Table of effective electron mass, density and minimum optical phonon frequency for crystals of space group P2/m

For 11 crystals of space group P2/m I calculated the effective electron mass, density and minimum optical phonon frequency with PBEsol, using Quantum ESPRESSO, and collected the results below. No calculation is behind the mean atomic mass. It is read off the formula.

```
crystal     mean atomic mass (u)  electron mass (mₑ)  density (g/cm³)  min. optical phonon at Γ (cm⁻¹)
MgAlSe2I                      67                 0.2             4.13                               36
GaInAg2O4                     58                 0.3             7.29                               70
BaCaMg4As4                    57                 0.3             3.84                               84
Y2ScInN4                      49                 0.3             6.24                              102
GeSn3O8                       46                 0.2             6.71                              108
YSc2InN4                      44                 0.3             5.90                              114
PtSnO4                        63                 3.4             9.14                              127
SiGe2SnO8                     35                 0.3             6.02                              144
Sc2AlInN4                     36                 0.5             5.51                              148
SiGe3O8                       31                 0.3             5.76                              163
Si3GeO8                       24                 0.5             4.78                              195
```

The highest minimum optical phonon frequency belongs to Si3GeO8 (195 cm⁻¹), the lowest to MgAlSe2I (36 cm⁻¹). Crystals with a higher minimum optical phonon frequency mostly have a lower mean atomic mass, though not in every case. PtSnO4 and Y2ScInN4 go against this. PtSnO4 has the higher minimum optical phonon frequency of the two (127 cm⁻¹ against 102 cm⁻¹), yet its mean atomic mass is higher: 63 u against 49 u. Splitting the table: 3 crystals contain silicon, and their mean minimum optical phonon frequency is 167 cm⁻¹, against 99 cm⁻¹ for the remaining ones.